Table of outward shift of the neighbours, maximum shift of a host atom and maximum gap near the Fermi level for antimony vacancies in crystals that contain antimony

This table contains calculated outward shift of the neighbours, maximum shift of a host atom and maximum gap near the Fermi level for 8 antimony vacancies in crystals that contain antimony. Method: LDA. Program: VASP.

| crystal | crystal structure | defect | mean outward shift of neighbours (Å) | max. shift of a host atom (Å) | max. gap near the Fermi level (eV) |
|---|---|---|---|---|---|
| KMgSb | P4/nmm | Sb vacancy, cell of 23 atoms | -0.099 | 0.10 | 0.6 |
| BaCa2Sb2 | P-3m1 | Sb vacancy, cell of 29 atoms | 0.022 | 0.13 | 0.5 |
| Sb2TeSe2 | – | Sb vacancy (next to 3 Se and 3 Te), sheet, cell of 34 atoms | -0.194 | 0.43 | 0.5 |
| GaAlSb2 | R3m | Sb vacancy (next to 3 Al and 1 Ga), cell of 27 atoms | -0.463 | 0.50 | 0.2 |
| SbAsTe2S | – | Sb vacancy, sheet, cell of 34 atoms | 0.461 | 0.53 | 0.8 |
| Li2TaSbO6 | R3 | Sb vacancy, cell of 39 atoms | 0.222 | 0.60 | 2.3 |
| Al3Sb2As | Imm2 | Sb vacancy, cell of 29 atoms | -0.328 | 0.69 | 0.5 |
| BiSbTe3 | – | Sb vacancy, sheet, cell of 19 atoms | -0.472 | 2.44 | 0.5 |

Of all entries, the Sb vacancy in SbAsTe2S has the largest outward shift of the neighbours, 0.461 Å, and the Sb vacancy in BiSbTe3 the smallest outward shift of the neighbours, -0.472 Å. Crystals with a larger outward shift of the neighbours tend to have a larger maximum gap near the Fermi level. The tendency does not hold in every case. Compare the Sb vacancy in BaCa2Sb2 and the Sb vacancy in KMgSb: the former has the larger outward shift of the neighbours (0.022 Å against -0.099 Å), but its maximum gap near the Fermi level is smaller (0.5 eV against 0.6 eV).